Table of density and minimum direct gap for crystals that contain magnesium

The following table gives calculated density and minimum direct gap for 7 crystals that contain magnesium. The calculations used vdW-DF-cx as implemented in SIESTA 5.4.2.

<table>
<tr><th>crystal</th><th>structure</th><th>density (g/cm³)</th><th>minimum direct gap (eV)</th></tr>
<tr><td>Mg2Cd3Hg3Te8</td><td>P222</td><td>5.97</td><td>0.58</td></tr>
<tr><td>KMgCl3</td><td>cubic perovskite</td><td>2.25</td><td>4.79</td></tr>
<tr><td>CaMg3Se4</td><td>Cm</td><td>3.09</td><td>2.68</td></tr>
<tr><td>MgZnO2</td><td>R-3m</td><td>5.19</td><td>2.92</td></tr>
<tr><td>Mg4Te3Se</td><td>P3m1</td><td>3.61</td><td>2.19</td></tr>
<tr><td>MgHgSe2</td><td>P3m1</td><td>5.55</td><td>0.45</td></tr>
<tr><td>Mg4Se3S</td><td>Pm</td><td>2.92</td><td>2.86</td></tr>
</table>

- A higher density tends to go with a smaller minimum direct gap, although not in every case.
- One departure from the trend concerns MgZnO2 and CaMg3Se4. The density is 5.19 g/cm³ for MgZnO2 and 3.09 g/cm³ for CaMg3Se4, while the minimum direct gap is 2.92 eV and 2.68 eV respectively, so the minimum direct gap of MgZnO2 is larger.
- Of all entries, the largest minimum direct gap belongs to KMgCl3 (4.79 eV) and the smallest minimum direct gap to MgHgSe2 (0.45 eV).